### Maximum gap near the Fermi level and defect formation energy across point defects in crystals that contain arsenic

I calculated the maximum gap near the Fermi level and defect formation energy for 10 point defects in crystals that contain arsenic with PBEsol, using VASP 6.6.1, and put the results in the table below.

| crystal | crystal structure | defect | max. gap near the Fermi level (eV) | defect formation energy (eV) |
|---|---|---|---|---|
| AlAs | Cmc2_1 | Al vacancy, −1% biaxial strain in the (10-10) plane, cell of 31 atoms | 1.3 | 3.997 |
| GaAlAs2 | P3m1 | Al vacancy, −0.8% biaxial strain in the (0001) plane, cell of 35 atoms | 0.6 | 3.597 |
| GaAs | I-4m2 | Ga interstitial, −3% biaxial strain in the (001) plane, cell of 33 atoms | 0.5 | 3.446 |
| AlGaAsP | R3m | As-on-Al antisite, cell of 28 atoms | 0.8 | 2.521 |
| Al4Ga2As5P | Cm | As-on-Al antisite (site 4 of 4), cell of 36 atoms | 0.2 | 2.226 |
| Ga3Sb2As | Imm2 | As-on-Ga antisite (next to 2 As and 2 Sb), cell of 30 atoms | 0.3 | 1.416 |
| MgBe2As2 | P-3m1 | Be vacancy, cell of 44 atoms | 0.3 | 1.047 |
| AlInAsP | Cc | As-on-P antisite, cell of 32 atoms | 1.2 | 0.177 |
| Al3Ga4As7 | C2 | O interstitial, cell of 29 atoms | 0.9 | -1.761 |
| Al3SbAs2 | P3m1 | F interstitial, cell of 37 atoms | 0.6 | -3.005 |

As far as this table goes, the defect formation energy doesn't follow the maximum gap near the Fermi level in any consistent way. The Al vacancy in AlAs has the highest defect formation energy in the table (3.997 eV), and the F interstitial in Al3SbAs2 has the lowest defect formation energy (-3.005 eV).

Defect energies are for neutral defects, with atoms exchanged with the pure elements.